The following table covers 10 crystals that contain silver. The Young's modulus and minimum optical phonon frequency given there were calculated in VASP with PBEsol. I should add that the mean atomic mass comes from the formula, not from the calculations.

```
crystal,structure,Young's modulus (GPa),mean atomic mass (u),min. optical phonon at Γ (cm⁻¹)
MgAg6Cl8,Fm-3m,23.6,63.7,32.04
TlAgHg2Te4,I-42m,36.2,153.0,24.34
ZnInAgTe3,Cm,45.1,111.8,29.34
GaAgTe2,I-42d,48.4,108.2,31.62
CdAg2SiS4,I-42m,50.1,60.6,36.51
BaAg2S2,P-3m1,54.6,83.4,54.26
TiAg3,Cu3Au type,56.2,92.9,100.43
Al3NiAg2,P4/mmm,111.0,59.2,67.91
AgPt,P-3m1,168.3,151.5,41.68
Co2AgIr,Pmmm,243.6,104.5,95.93
```

Of the crystals in the table, Co2AgIr has the highest Young's modulus, at 243.6 GPa, and MgAg6Cl8 has the lowest Young's modulus, at 23.6 GPa. There is a general tendency for the minimum optical phonon frequency to be higher where the Young's modulus is higher. For ZnInAgTe3 and MgAg6Cl8 the tendency is reversed. The Young's modulus is 45.1 GPa for ZnInAgTe3 and 23.6 GPa for MgAg6Cl8, while the minimum optical phonon frequency is 29.34 cm⁻¹ and 32.04 cm⁻¹, so that the minimum optical phonon frequency of ZnInAgTe3 is lower despite its higher Young's modulus.